Crystals of space group F-43m that contain tin compared by density, mean nearest-neighbour distance and Fermi velocity

The following values of the density, mean nearest-neighbour distance and Fermi velocity refer to 11 crystals of space group F-43m that contain tin and were obtained from PBEsol calculations performed with GPAW.

| crystal | density (g/cm³) | mean nearest-neighbour distance (Å) | mean Fermi velocity (×10⁵ m/s) |
|---|---|---|---|
| LiCdPtSn | 10.474 | 2.8148 | 10.03 |
| LiZnAuSn | 9.373 | 2.8157 | 10.63 |
| LiScAuSn | 8.424 | 2.8656 | 4.15 |
| MgZrRuSn | 7.684 | 2.8656 | 3.38 |
| Zn2AgSn | 8.111 | 2.8748 | 11.05 |
| CdAg2Sn | 9.380 | 2.9507 | 9.60 |
| Zn2HgSn | 9.246 | 2.9719 | 11.37 |
| MgCdAgSn | 7.192 | 3.0089 | 10.53 |
| MgInAgSn | 6.874 | 3.0613 | 8.84 |
| Mg2CdSn | 5.100 | 3.0926 | 9.23 |
| CaLiSn2 | 4.657 | 3.2055 | 5.63 |

In general, a larger mean nearest-neighbour distance goes together with a lower density in this set, although the relation is not strict. An exception is Zn2HgSn compared with MgZrRuSn: its mean nearest-neighbour distance is larger, 2.9719 Å against 2.8656 Å, yet its density, 9.246 g/cm³, is higher than the 7.684 g/cm³ of MgZrRuSn.